**Crystals of space group R-3m that contain nitrogen and their calculated density, formation energy and volume per atom**

The following table covers 9 crystals of space group R-3m that contain nitrogen. Their density, formation energy and volume per atom are not measured values but results of MACE-MPA-0 calculations that I carried out with MACE 0.3.16. The mean atomic mass in the table is not a result of the calculations but follows from the chemical formula.

| crystal | density (g/cm³) | mean atomic mass (u) | formation energy (eV/atom) | volume per atom (Å³) |
|---|---|---|---|---|
| Sc2Al2InN5 | 5.126 | 32.87 | -1.1307 | 10.648 |
| CdCN2 | 4.602 | 38.11 | -0.0108 | 13.751 |
| CdSiN2 | 4.349 | 42.13 | 0.4127 | 16.087 |
| Y2Ga3N5 | 6.492 | 45.70 | -0.6043 | 11.690 |
| ScInN2 | 6.405 | 46.95 | -0.8182 | 12.172 |
| CdGeN2 | 5.292 | 53.26 | 0.6754 | 16.715 |
| Zr2Hf2TiN5 | 9.477 | 65.73 | -1.7698 | 11.518 |
| Hf2Mo3N5 | 10.753 | 71.49 | -0.8579 | 11.039 |
| Hf5SnN8 | 10.071 | 80.23 | -1.3231 | 13.228 |

As a tendency, the formation energy and the volume per atom rise together: the crystals whose formation energy is higher are mostly those whose volume per atom is larger. The tendency does not hold for Sc2Al2InN5 and Zr2Hf2TiN5. The formation energy is -1.1307 eV/atom for Sc2Al2InN5 and -1.7698 eV/atom for Zr2Hf2TiN5, so it is higher for Sc2Al2InN5, whereas the volume per atom of Sc2Al2InN5 (10.648 Å³) is smaller than that of Zr2Hf2TiN5 (11.518 Å³).